# Calculated maximum zone-centre phonon frequency without LO shift and shear modulus for crystals that contain tantalum

With MACE-MPA-0 in MACE 0.3.16, the maximum zone-centre phonon frequency without LO shift and shear modulus were calculated for 8 crystals that contain tantalum. The results are listed in the table.

| crystal | max. phonon at Γ, no LO shift (cm⁻¹) | shear modulus (GPa) |
|---|---|---|
| LiTa2AgS6 (Cmmm) | 390 | 18.82 |
| Ti7TaC4 (R3m) | 673 | 59.63 |
| ScTaO4 (Cmmm) | 774 | 89.83 |
| Ti2TaCo8Ni (Pmm2) | 280 | 98.46 |
| Ta7WSi2C6 (Cm) | 615 | 101.18 |
| TaNbAl2O8 (C2/m) | 791 | 106.10 |
| TaReW (Amm2) | 188 | 135.13 |
| TaNb3B3C (R3m) | 677 | 184.89 |

For these crystals, the shear modulus cannot be told from the maximum zone-centre phonon frequency without LO shift. No clear relation is found. Of all entries, the shear modulus of TaNb3B3C is highest (184.89 GPa). That of LiTa2AgS6 is lowest (18.82 GPa). For Ti7TaC4, the maximum zone-centre phonon frequency without LO shift is 673 cm⁻¹, and for TaNb3B3C, 677 cm⁻¹. These are nearly the same. The shear modulus values, 59.63 GPa and 184.89 GPa, are not.